Below are the elastic constant C44 and minimum optical phonon frequency of 8 crystals of three elements, as calculated using PET-OMAD-S in UPET. The mean atomic mass is derived from the formula, not from the calculations.

| crystal | C44 (GPa) | min. optical phonon at Γ (cm⁻¹) | mean atomic mass (u) |
|---|---|---|---|
| Nb2VC3 (P-3m1) | 191.39 | 127 | 45.5 |
| TaNb4C5 (R-3m) | 173.80 | 83 | 61.3 |
| CuPtMo6 (Pm-3) | 80.21 | 104 | 104.3 |
| Si14GePb (P-42m) | 52.61 | 58 | 42.1 |
| Mg2Pt3O8 (P6_3mc) | 44.50 | 63 | 58.6 |
| CdSnO3 (R-3) | 27.74 | 101 | 55.8 |
| Hg2TeSe (R3m) | 10.23 | 15 | 151.9 |
| Na3AsSe4 (I-43m) | 3.12 | 61 | 57.5 |

A higher elastic constant C44 tends to go with a higher minimum optical phonon frequency, although not in every case. Compare Si14GePb with CdSnO3: elastic constant C44 52.61 GPa against 27.74 GPa, minimum optical phonon frequency 58 cm⁻¹ against 101 cm⁻¹. Here the higher elastic constant C44 comes with a lower minimum optical phonon frequency, contrary to the tendency. At the top of the range for elastic constant C44 is Nb2VC3, with 191.39 GPa. At the bottom is Na3AsSe4, with 3.12 GPa.